Computed maximum atomic spin moments for crystals of space group Imm2

The following table holds maximum atomic spin moments of 8 crystals of space group Imm2, as computed with r2SCAN in VASP. The structures come from an earlier relaxation with PBE+U, a different method from the one used here. We take the mean atomic mass from the formula, not from the calculations.

```
crystal    max. spin moment of an atom (μB)  mean atomic mass (u)
Li2MnFeF7                              4.53                  23.4
SrMgCr4O8                              2.90                  32.0
Cr4CoNiO8                              2.86                  32.4
Mn2FeO4                                4.47                  32.8
SrCaCo4O8                              2.76                  35.1
Cr4CdNiO8                              2.87                  36.2
CrCo4SnO8                              2.65                  38.2
V2BiSbO8                               1.15                  46.7
```

The mean atomic mass and the maximum atomic spin moment tend to move in opposite directions: a higher mean atomic mass usually comes with a smaller maximum atomic spin moment. Compare Mn2FeO4 with SrMgCr4O8: the mean atomic mass of Mn2FeO4 is higher (32.8 u against 32.0 u), and still its maximum atomic spin moment is larger, at 4.47 μB against 2.90 μB. For the maximum atomic spin moment, Li2MnFeF7 leads the table with 4.53 μB, and V2BiSbO8 comes last with 1.15 μB. The mean atomic mass hardly separates Cr4CoNiO8 (32.4 u) from Mn2FeO4 (32.8 u). The maximum atomic spin moment does, with 2.86 μB against 4.47 μB.